### Mean nearest-neighbour distance, minimum optical phonon frequency and density of crystals of space group R-3m that contain iridium

Below you'll find 6 crystals of space group R-3m that contain iridium with their mean nearest-neighbour distance, minimum optical phonon frequency and density. These are calculated values. The method was PBEsol, run in VASP. Mean atomic mass needs no calculation here. The formula alone gives it.

```
crystal   mean atomic mass (u)  mean nearest-neighbour distance (Å)  min. optical phonon at Γ (cm⁻¹)  density (g/cm³)
Ir                         192                                2.701                              102           22.594
PtIr                       194                                2.732                              112           22.120
IrPb                       200                                2.824                               91           17.255
Hf2Al3Ir                   105                                2.715                               89           10.637
AuIrSe2                    137                                2.428                               65           10.359
AuIrS2                     113                                2.305                               79            9.963
```

The minimum optical phonon frequency of PtIr is the highest here, 112 cm⁻¹. The minimum optical phonon frequency of AuIrSe2 is the lowest, 65 cm⁻¹. Crystals with a higher minimum optical phonon frequency mostly have a higher density as well. It is a tendency, not a strict rule. PtIr and Ir go against this. PtIr has the higher minimum optical phonon frequency, 112 cm⁻¹ against 102 cm⁻¹. Yet its density is lower, 22.120 g/cm³ against 22.594 g/cm³.